This table collects the change in volume per atom and distance to the site's neighbours of 11 point defects in crystals that contain cadmium. The values come from PBEsol calculations carried out in GPAW.

| crystal | crystal structure | defect | change in volume (%) | mean distance to neighbours (Å) |
|---|---|---|---|---|
| CdS | rock salt | Sb-doped, cell of 32 atoms | 2.23 | 2.8298 |
| CdTe | zinc blende | Sn-doped, cell of 32 atoms | 1.97 | 3.0225 |
| MgCdTe2 | R3m | In-doped, −2% biaxial strain in the (0001) plane, cell of 28 atoms | 1.28 | 2.8940 |
| Cd3Hg2Te3Se2 | R3m | In-doped, cell of 30 atoms | 0.80 | 2.8000 |
| CdSnP2 | I-42d | Sb-doped, cell of 32 atoms | 0.79 | 2.5840 |
| Cd8SeS7 | Cmmm | 14.3% P | 0.00 | 2.6804 |
| Ga2CdSe4 | I-4 | Au-doped, cell of 35 atoms | -0.47 | 2.5605 |
| CdCu2GeSe4 | I-42m | 25% As | -0.74 | 2.4212 |
| ZnCd3Se4 | P3m1 | 16.7% Al | -1.03 | 2.4966 |
| Cd4Te3Se | R3m | P-doped, cell of 32 atoms | -1.06 | 2.5033 |
| CdCu2SnTe4 | I-42m | 12.5% S | -4.05 | 2.4160 |

At the two ends of the range in change in volume per atom stand Sb-doped CdS, with 2.23 %, and CdCu2SnTe4 with 12.5% S, with -4.05 %. The change in volume per atom and the distance to the site's neighbours broadly increase together across the table. CdCu2GeSe4 with 25% As and P-doped Cd4Te3Se depart from this. CdCu2GeSe4 with 25% As has the larger change in volume per atom (-0.74 % against -1.06 %), yet its distance to the site's neighbours is smaller (2.4212 Å against 2.5033 Å).